Table of longitudinal speed of sound and formation energy, crystals that contain indium

The table lists the longitudinal speed of sound and formation energy of 11 crystals that contain indium, calculated with MACE-MPA-0 in MACE 0.3.16.

| crystal | structure | longitudinal speed of sound (km/s) | formation energy (eV/atom) |
|---|---|---|---|
| ZrHfInTlO6 | Cm | 3.6 | −2.4473 |
| La3InC | Pm-3m | 3.7 | −0.3668 |
| InCu3O2 | Cmme | 3.6 | −0.5105 |
| Al2In6Sb5As3 | C2 | 3.7 | −0.1761 |
| AlIn2Cu3O6 | C2/m | 5.7 | −1.5561 |
| In2CO | P4/mmm | 5.2 | −0.0173 |
| Mg2In2HgBi | Pm | 2.4 | −0.0675 |
| GaIn5As4P2 | Pm | 4.2 | −0.2471 |
| AlIn6As7 | Cm | 4.1 | −0.2704 |
| Sc5InN6 | P-6m2 | 7.7 | −1.5240 |
| In4SbAsP2 | I-42m | 4.1 | −0.1847 |

Sc5InN6 has the highest longitudinal speed of sound in the table (7.7 km/s), and Mg2In2HgBi has the lowest longitudinal speed of sound (2.4 km/s). Sorting by the formation energy gives no recognizable order in the longitudinal speed of sound.